## Volume per atom, elastic constant C11 and Debye temperature computed for crystals that contain tantalum

Calculations with PBE in VASP 6.6.1 give the volume per atom, elastic constant C11 and Debye temperature of the 9 crystals that contain tantalum shown in the table.

| crystal | volume per atom (Å³) | C11 (GPa) | elastic Debye temperature (K) |
|---|---|---|---|
| Ta3Au (Pm-3n) | 17.974 | 392.1 | 258.0 |
| TaInO2 (P-6m2) | 14.376 | 269.5 | 325.4 |
| TaPbAsO6 (P312) | 14.211 | 224.7 | 333.9 |
| Mg7Ta (Fm-3m) | 21.071 | 71.6 | 351.0 |
| Ta2Zn2O7 (Fd-3m) | 12.400 | 262.1 | 451.6 |
| TaAlFe2 (Heusler) | 12.877 | 408.9 | 518.8 |
| Li2TaNbO6 (P4/m) | 11.574 | 237.9 | 618.5 |
| TaMo3C4 (Pm-3m) | 10.632 | 663.0 | 621.4 |
| TaNbN2 (P-6m2) | 10.939 | 603.6 | 663.4 |

A higher Debye temperature mostly goes with a smaller volume per atom in this table. Compare Mg7Ta and TaInO2: the Debye temperature is 351.0 K for Mg7Ta and 325.4 K for TaInO2, so Mg7Ta has the higher Debye temperature. Its volume per atom, however, is larger: 21.071 Å³ against 14.376 Å³. The highest Debye temperature in the table belongs to TaNbN2, with 663.4 K. The lowest belongs to Ta3Au, with 258.0 K.